Calculated Young's modulus, elastic constant C11 and lattice parameter a of crystals of the CsCl type

The table gives the Young's modulus, elastic constant C11 and lattice parameter a of 15 crystals of the CsCl type, all of which I computed at the LDA level using Quantum ESPRESSO.

| crystal | Young's modulus (GPa) | C11 (GPa) | a (Å) |
|---|---|---|---|
| LaTl | 42 | 66.84 | 3.8750 |
| LiMg | 46 | 39.80 | 3.3547 |
| CaTl | 56 | 56.58 | 3.7524 |
| YMg | 57 | 57.22 | 3.7048 |
| LaZn | 71 | 78.78 | 3.6404 |
| YHg | 71 | 100.35 | 3.6245 |
| YZn | 92 | 103.51 | 3.4703 |
| AlNi | 215 | 236.47 | 2.8330 |
| VRu | 242 | 379.67 | 2.9479 |
| TiRe | 248 | 411.40 | 3.0587 |
| AlIr | 269 | 343.50 | 2.9707 |
| AlRh | 270 | 332.76 | 2.9506 |
| AlCo | 316 | 328.65 | 2.7941 |
| MnSi | 331 | 399.26 | 2.7446 |
| VMn | 335 | 560.74 | 2.8106 |

Of all entries, LaTl has the largest lattice parameter a (3.8750 Å) and MnSi the smallest (2.7446 Å). I observe a tendency for the lattice parameter a to decrease as the Young's modulus increases, with some exceptions. An exception is found for LaZn and LiMg: the Young's modulus of LaZn is higher (71 GPa against 46 GPa), yet its lattice parameter a is larger (3.6404 Å against 3.3547 Å). AlIr and AlNi form a further counterexample. Here AlIr has the higher Young's modulus, 269 GPa compared with 215 GPa for AlNi, whereas its lattice parameter a, 2.9707 Å, is larger than the 2.8330 Å found for AlNi. Averaged over the 4 crystals that contain aluminium, the lattice parameter a is 2.8871 Å. The remaining crystals average 3.3622 Å.